### Films that contain fluorine: electron affinity, band gap and ionisation energy

This table contains 7 films that contain fluorine and their electron affinity, band gap and ionisation energy, each calculated with PBEsol in CP2K. All structures were relaxed with r2SCAN before these calculations.

\begin{tabular}{lrrrrr}
\hline
crystal & crystal structure & film & electron affinity (eV) & band gap (eV) & ionisation energy (eV) \\
\hline
Ca2SF2(10-11) & P-3m1 & 9.0 Å & 1.039 & 1.24 & 2.3 \\
BaCdSbF(100) & P4/nmm & 9.1 Å & 2.327 & 0.77 & 3.1 \\
BaCdAsF(100) & P4/nmm & 6.6 Å & 2.833 & 0.68 & 3.5 \\
CsKF2(110) & P4/mmm & 5.7 Å & 0.654 & 4.48 & 5.1 \\
RbSrCO3F(11-20) & P-6m2 & 10.5 Å & 1.574 & 3.64 & 5.2 \\
BaClF(100) & P4/nmm & 8.7 Å & 1.193 & 5.16 & 6.3 \\
SrF2(111) & fluorite & 9.9 Å & 1.314 & 6.49 & 7.8 \\
\hline
\end{tabular}

The ionisation energy and the band gap generally rise together across the table. The tendency does not hold for BaCdAsF(100) and Ca2SF2(10-11). The ionisation energy of BaCdAsF(100) is higher, 3.5 eV against 2.3 eV, but its band gap, 0.68 eV, is smaller than that of Ca2SF2(10-11), 1.24 eV. At 6.49 eV, the band gap of SrF2(111) is the largest in the set. That of BaCdAsF(100), 0.68 eV, is the smallest.